A comparison of formation energy, density and volume per atom across crystals of space group Imm2

For 7 crystals of space group Imm2, the formation energy, density and volume per atom were calculated with PBEsol using VASP 6.6.1, and the results are gathered in the following table. The mean atomic mass listed in the table is not a result of the calculations but follows directly from the chemical formula.

| crystal | formation energy (eV/atom) | density (g/cm³) | volume per atom (Å³) | mean atomic mass (u) |
|---|---|---|---|---|
| Sc2AlGaInN5 | -1.04 | 5.8 | 10.59 | 37.15 |
| Lu3NiPt2Bi3 | -0.91 | 13.0 | 22.77 | 177.86 |
| ZrHfV2Re2 | -0.39 | 12.6 | 16.36 | 124.00 |
| TiTaMo2 | -0.16 | 11.0 | 15.93 | 105.18 |
| HfTaW2Mo2 | -0.06 | 14.7 | 17.28 | 153.17 |
| GeSb2Te3Se | -0.04 | 6.1 | 30.06 | 111.13 |
| TiMo3N2 | -0.75 | 8.6 | 11.68 | 60.62 |

Looking across the table, the mean atomic mass is mostly higher where the density is higher, even if this does not hold for every pair of crystals. An exception can be seen in TiTaMo2 compared with GeSb2Te3Se, since TiTaMo2 has a higher density (11.0 g/cm³ as opposed to 6.1 g/cm³) but a lower mean atomic mass (105.18 u as opposed to 111.13 u). Although the atoms of GeSb2Te3Se are heavier, it is the less dense of the two, because they take up more room, with a volume per atom of 30.06 Å³ against 15.93 Å³ for TiTaMo2.